Crystals of three elements, calculated density, volume per atom and band gap

The table lists density, volume per atom and band gap for 8 crystals of three elements, calculated with r2SCAN+D4 in the unnamed plane-wave code. Unlike the other columns, mean atomic mass is taken from the formula rather than calculated.

```
crystal,structure,density (g/cm³),mean atomic mass (u),volume per atom (Å³),band gap (eV)
Mg2SeS,I-42d,2.74,40,24.18,3.683
Ga3InTe4,P3m1,5.43,104,31.92,0.739
Mg3ZnO4,Pm-3m,4.50,25,9.34,3.096
Cd2PCl,R3m,4.39,73,27.52,0.000
Al3InSe4,P1,3.94,64,26.97,1.653
Li3InO2,Cmme,3.34,28,13.89,0.000
B3P2N,Cmc2_1,3.16,18,9.48,1.859
RbClO3,R3m,3.31,34,16.95,5.641
```

A larger volume per atom tends to go with a higher mean atomic mass. B3P2N and Mg3ZnO4 break the pattern. The volume per atom of B3P2N is larger (9.48 Å³ against 9.34 Å³), but its mean atomic mass is lower (18 u against 25 u).